Crystals of space group P4/mmm compared by density and volume per atom

The following table gives calculated density and volume per atom for 15 crystals of space group P4/mmm. The calculations used r2SCAN and were carried out in VASP 6.6.1.

| crystal | density (g/cm³) | volume per atom (Å³) |
|---|---|---|
| GaAs | 6.4 | 18.9 |
| TiRh | 8.5 | 14.8 |
| HgS3 | 6.7 | 18.4 |
| Ti3Al5 | 3.7 | 15.8 |
| TaSb | 12.8 | 19.7 |
| AgAu | 14.5 | 17.4 |
| FeSi2 | 5.0 | 12.3 |
| GaAlN2 | 5.8 | 8.8 |
| PbSe | 8.9 | 26.8 |
| RbBr | 3.9 | 35.5 |
| MnPt | 13.8 | 15.0 |
| K | 0.8 | 80.1 |
| SbP | 6.2 | 20.4 |
| PtBr | 12.1 | 18.9 |
| Ag2IBr | 6.6 | 26.6 |

No clear trend links volume per atom to density in this set of crystals. Density is the mean atomic mass divided by the volume per atom. With the mass in u and the volume in Å³, multiplying by 1.6605 gives the density in g/cm³. The volume per atom spans a range from 8.8 Å³ for GaAlN2 up to 80.1 Å³ for K.